Results on change in volume per atom and distance to the site's neighbours for point defects in crystals that contain selenium

The following table gives calculated values for 13 point defects in crystals that contain selenium. The change in volume per atom and distance to the site's neighbours were computed with SevenNet-l3i5+D3(BJ), and all runs were performed with SevenNet.

| crystal | crystal structure | defect | change in volume (%) | mean distance to neighbours (Å) |
|---|---|---|---|---|
| Zn5SeS4 | R3m | 25% Cl | 4.2 | 2.513 |
| Ga8Se5S3 | Cm | Br-doped, cell of 32 atoms | 1.3 | 2.653 |
| SbAs5Te7Se2 | P3m1 | Cl-doped, cell of 45 atoms | 0.9 | 2.849 |
| WTeSe | P3m1 | 8.33% Bi | 0.5 | 2.837 |
| Ga2CuAgTe2Se2 | C2 | I-doped, cell of 40 atoms | 0.5 | 2.774 |
| Ga4TeSe3 | P3m1 | 8.33% As | 0.1 | 2.416 |
| Zn2SeS | P-4m2 | Cl-doped, +3% biaxial strain in the (001) plane, cell of 32 atoms | 0.1 | 2.587 |
| Ga2In2TeSe3 | P3m1 | I-doped, cell of 32 atoms | 0.1 | 2.817 |
| GaInSe2 | P-6m2 | 25% Ge | 0.1 | 2.558 |
| BiSbTe2Se | R3m | 25% Sn | -0.1 | 3.087 |
| WMoSe4 | P-6m2 | As-doped, cell of 24 atoms | -0.2 | 2.528 |
| MoSe2 | P6_3/mmc | P-doped, cell of 24 atoms | -0.7 | 2.424 |
| Sn2Se3S | P3m1 | Nb-doped, cell of 24 atoms | -1.7 | 2.622 |

Among all entries, the change in volume per atom is largest for Zn5SeS4 with 25% Cl, with 4.2 %, and smallest for Nb-doped Sn2Se3S, with -1.7 %. A comparison of change in volume per atom and distance to the site's neighbours across the table reveals no clear trend.